Using GPAW with PBE+D3, we obtained the minimum direct gap and ionisation energy of 15 films with (11-20) faces, listed in the table below. All crystals entered the calculations in structures previously relaxed with PBEsol.

```
crystal           crystal structure             film  minimum direct gap (eV)  ionisation energy (eV)
BiSb3(11-20)                    R3m            6.6 Å                     0.25                     4.3
Cd2AsCl(11-20)                 P3m1            8.8 Å                     0.73                     5.1
SnGeSiC(11-20)                 P3m1            3.7 Å                     0.79                     4.7
GaInSbAs(11-20)                P3m1            6.4 Å                     0.82                     4.9
BeSiP2(11-20)                   R3m           10.8 Å                     0.90                     5.1
MgGeN2(11-20)                  P3m1            4.8 Å                     0.94                     5.2
Ca2SbCl(11-20)                 P3m1            9.2 Å                     1.31                     4.1
ZnGeAsP(11-20)                  R3m            3.9 Å                     1.31                     5.4
AlGaInP3(11-20)                P3m1            7.9 Å                     1.59                     5.5
Mg2ZnCdO4(11-20)               P3m1            8.3 Å                     1.61                     5.7
Hg2AsI(11-20)                   R3m            6.8 Å                     1.68                     5.4
AlP(11-20)                 wurtzite            7.7 Å                     1.92                     5.8
CdZnS2(11-20)                  P3m1            5.9 Å                     2.29                     6.1
SiC(11-20)                 wurtzite  9.2 Å, H-capped                     2.83                     5.1
ZnS(11-20)                 wurtzite            5.7 Å                     2.89                     6.2
```

The minimum direct gap spans from 0.25 eV for BiSb3(11-20) to 2.89 eV for ZnS(11-20). The table shows a tendency for the ionisation energy to rise along with the minimum direct gap. Compare Ca2SbCl(11-20) and Cd2AsCl(11-20): the minimum direct gap is 1.31 eV for Ca2SbCl(11-20) and 0.73 eV for Cd2AsCl(11-20), while the ionisation energy is 4.1 eV and 5.1 eV. Against the tendency, the ionisation energy of Ca2SbCl(11-20) is lower. Another exception appears for SiC(11-20) and AlGaInP3(11-20). The minimum direct gap of SiC(11-20) is larger (2.83 eV against 1.59 eV), while its ionisation energy of 5.1 eV is lower than the 5.5 eV of AlGaInP3(11-20).